**Calculated substitution energy, distance to the site's neighbours and change in volume per atom of sodium-doped crystals**

In the following table, 12 sodium-doped crystals are compared by their substitution energy, distance to the site's neighbours and change in volume per atom, as calculated with r2SCAN+D3(BJ) in the unnamed code.

```json
[
  {"crystal": "MoSe2", "crystal structure": "P6_3/mmc", "defect": "Na-doped, cell of 24 atoms", "substitution energy (eV)": 4.375, "mean distance to neighbours (Å)": 2.69, "change in volume (%)": 2.732},
  {"crystal": "ZnS", "crystal structure": "wurtzite", "defect": "Na-doped, cell of 36 atoms", "substitution energy (eV)": 1.345, "mean distance to neighbours (Å)": 2.55, "change in volume (%)": 1.564},
  {"crystal": "GaSb", "crystal structure": "zinc blende", "defect": "Na-doped, cell of 32 atoms", "substitution energy (eV)": 1.656, "mean distance to neighbours (Å)": 2.85, "change in volume (%)": 1.770},
  {"crystal": "MoS2", "crystal structure": "P6_3/mmc", "defect": "Na-doped, cell of 54 atoms", "substitution energy (eV)": 5.596, "mean distance to neighbours (Å)": 2.57, "change in volume (%)": 1.006},
  {"crystal": "LiTaO3", "crystal structure": "R3c", "defect": "Na-doped, cell of 40 atoms", "substitution energy (eV)": 0.685, "mean distance to neighbours (Å)": 2.29, "change in volume (%)": 2.051},
  {"crystal": "TiO2", "crystal structure": "I4_1/amd", "defect": "Na-doped, cell of 54 atoms", "substitution energy (eV)": 9.892, "mean distance to neighbours (Å)": 2.27, "change in volume (%)": 3.002},
  {"crystal": "Ge", "crystal structure": "diamond", "defect": "Na-doped, cell of 32 atoms", "substitution energy (eV)": 2.976, "mean distance to neighbours (Å)": 2.67, "change in volume (%)": 2.297},
  {"crystal": "SrCaTi2O6", "crystal structure": "I-42m", "defect": "Na-doped, cell of 40 atoms", "substitution energy (eV)": 5.181, "mean distance to neighbours (Å)": 2.75, "change in volume (%)": -0.527},
  {"crystal": "Ta2O5", "crystal structure": "Cmmm", "defect": "Na-doped, cell of 28 atoms", "substitution energy (eV)": 12.544, "mean distance to neighbours (Å)": 2.30, "change in volume (%)": 1.078},
  {"crystal": "InSe", "crystal structure": "P-6m2", "defect": "Na-doped, cell of 32 atoms", "substitution energy (eV)": 1.665, "mean distance to neighbours (Å)": 3.00, "change in volume (%)": -0.149},
  {"crystal": "SiO2", "crystal structure": "P4_2/mnm", "defect": "Na-doped, cell of 48 atoms", "substitution energy (eV)": 11.750, "mean distance to neighbours (Å)": 2.02, "change in volume (%)": 3.026},
  {"crystal": "SnSe2", "crystal structure": "CdI2 type", "defect": "Na-doped, cell of 27 atoms", "substitution energy (eV)": 1.355, "mean distance to neighbours (Å)": 2.90, "change in volume (%)": -3.040}
]
```

The largest change in volume per atom belongs to Na-doped SiO2 (3.026 %), the smallest to Na-doped SnSe2 (-3.040 %). There is a general tendency for the change in volume per atom to be smaller when the distance to the site's neighbours is larger. Compared with Na-doped Ta2O5, Na-doped MoSe2 has a larger distance to the site's neighbours (2.69 Å versus 2.30 Å) but a larger change in volume per atom (2.732 % versus 1.078 %), contrary to the general pattern. A further exception is Na-doped GaSb, whose distance to the site's neighbours of 2.85 Å is larger than the 2.57 Å of Na-doped MoS2, yet whose change in volume per atom of 1.770 % is larger than that of Na-doped MoS2 (1.006 %). A mean change in volume per atom of -0.152 % is found for the 3 crystals that contain selenium, against 1.696 % for all others in the table.

Only neutral defects are treated, and the energies assume exchange of atoms with the pure elements.